### Worked example: volume per atom and density of crystals that contain sulfur

We look at 10 crystals that contain sulfur. The table gives their volume per atom and density. The values were calculated in VASP with PBEsol. The mean atomic mass does not come from the calculations. It is found from the formula alone.

| crystal | structure | volume per atom (Å³) | mean atomic mass (u) | density (g/cm³) |
|---|---|---|---|---|
| CdZnS2 | R-3m | 17.732 | 60 | 5.7 |
| Fe2Sb2PS | Pm | 16.032 | 70 | 7.2 |
| Sn2SeS | Cm | 24.757 | 87 | 5.8 |
| LaCuS2 | P2_1/c | 19.808 | 67 | 5.6 |
| Sn5Te2S3 | R-3m | 26.395 | 94 | 5.9 |
| Sc4S3N | Pm-3m | 15.667 | 36 | 3.8 |
| Cd3PbSe2S2 | I4/mmm | 22.528 | 96 | 7.1 |
| Ti6SeS5 | P-6m2 | 14.633 | 44 | 5.0 |
| CdSnSeS | R-3m | 23.096 | 86 | 6.2 |
| TiHS2 | Cmcm | 14.667 | 28 | 3.2 |

There is a trend. A higher density tends to go with a higher mean atomic mass. Fe2Sb2PS has a higher density than Sn5Te2S3 (7.2 g/cm³ against 5.9 g/cm³). Yet its mean atomic mass is lower: 70 u against 94 u. Sn5Te2S3 has heavier atoms than Fe2Sb2PS, yet it is less dense. The reason is the volume per atom, which is 26.395 Å³ for Sn5Te2S3 and 16.032 Å³ for Fe2Sb2PS. Since density is mean atomic mass divided by this volume, the extra room decides the result. The density ranges from 3.2 g/cm³ for TiHS2 to 7.2 g/cm³ for Fe2Sb2PS. Take the 3 crystals that contain cadmium. Their density is 6.3 g/cm³ on average. The remaining crystals average 5.2 g/cm³.